The table lists 8 crystals that contain aluminium with their minimum optical phonon frequency, volume per atom and bulk modulus. We calculated these values with PBEsol, using the unnamed code.

| crystal | structure | min. optical phonon at Γ (cm⁻¹) | volume per atom (Å³) | bulk modulus (GPa) |
|---|---|---|---|---|
| Al2NiPt | Heusler | 120.79 | 13.1 | 187 |
| Al2CuRh | Heusler | 135.01 | 13.1 | 171 |
| Al2GaSb2As | Cm | 59.05 | 26.7 | 58 |
| Al5RhW2 | P4/mmm | 82.29 | 14.7 | 173 |
| Al4CuPt | R-3m | 93.36 | 16.4 | 119 |
| AlGaIn4Sb6 | P3m1 | 23.06 | 32.7 | 45 |
| Sc3Al2BN6 | C2/m | −682.75 | 10.4 | 171 |
| Al3Mo2 | I4/mmm | 139.34 | 15.1 | 151 |

At 32.7 Å³, AlGaIn4Sb6 shows the largest volume per atom of the set. Sc3Al2BN6 shows the smallest, with 10.4 Å³. In most cases, the crystals with a higher bulk modulus have a smaller volume per atom. Compare Al2NiPt with Sc3Al2BN6. The bulk modulus is higher for Al2NiPt (187 GPa against 171 GPa). The volume per atom is larger for Al2NiPt (13.1 Å³ against 10.4 Å³).

A negative phonon frequency in this table corresponds to an imaginary mode. This result implies that the crystal is not stable in the given structure. Such calculations leave open whether each of these crystals can be made. Some are so far known only on paper.